## Crystals that contain gallium, with computed band gaps

Calculations with HSE03 in VASP were carried out for 7 crystals that contain gallium, and the resulting band gaps are tabulated below. The calculations were performed on structures previously relaxed with PBE. No calculation is needed for the mean atomic mass, which is determined by the formula of each crystal.

```
crystal,structure,mean atomic mass (u),band gap (eV)
Al2GaBP4,Pm,32,1.38
AlGa3P4,Amm2,45,2.12
GaInCu2O4,P-3m1,47,1.44
Ga2SbAs,P3m1,84,0.00
AlGaSbAs,Pmm2,73,0.63
GaInAsP,P1,73,0.79
Ga10SbAsP8,Pm,57,0.96
```

If the crystals are compared pairwise, the one with the larger band gap mostly has the lower mean atomic mass. The trend does not hold for AlGa3P4 and Al2GaBP4: although AlGa3P4 has the larger band gap of the two (2.12 eV against 1.38 eV), its mean atomic mass of 45 u is higher than the 32 u of Al2GaBP4. The largest band gap in the table is found for AlGa3P4, at 2.12 eV, and the smallest band gap for Ga2SbAs, at 0.00 eV. The table may be divided into the 4 crystals that contain arsenic and the others. The mean band gap is 0.59 eV in the first group and 1.65 eV in the second. Whether all of these crystals can actually be made is not shown by calculations of this kind, and some exist only on paper.